## Films that contain phosphorus: calculated electron affinity and band gap

Here I report calculated electron affinity and band gap for 8 films that contain phosphorus. All values come from LDA calculations carried out in PySCF. All structures were relaxed with PBE prior to the calculations reported here.

\begin{tabular}{lrrrr}
\hline
crystal & crystal structure & film & electron affinity (eV) & band gap (eV) \\
\hline
Al5AsP4(11-20) & R3m & 5.9 Å & 5.5 & 0.3 \\
BP(110) & zinc blende & 8.0 Å & 5.3 & 0.5 \\
Ga5As3P2(110) & – & 10 Å, P at the surface & 4.4 & 0.8 \\
InBP2(11-20) & P3m1 & 3.7 Å & 4.6 & 0.8 \\
InP(110) & zinc blende & 10.5 Å & 4.5 & 0.9 \\
AlIn2As2P(010) & Cm & 8.4 Å & 4.1 & 1.2 \\
AlP(110) & zinc blende & 7.8 Å & 4.7 & 1.4 \\
Al2InP3(11-20) & P3m1 & 4.0 Å & 3.9 & 2.1 \\
\hline
\end{tabular}

Al5AsP4(11-20) shows the largest electron affinity in the table, 5.5 eV, while Al2InP3(11-20) shows the smallest, 3.9 eV. As a rule, though not without exceptions, the crystals with a larger band gap are those whose electron affinity is smaller. An exception is found for AlP(110) and Ga5As3P2(110): the band gap of AlP(110) is larger (1.4 eV against 0.8 eV), yet its electron affinity is larger (4.7 eV against 4.4 eV). The 4 crystals that contain indium have a mean electron affinity of 4.3 eV, against 5.0 eV for the rest.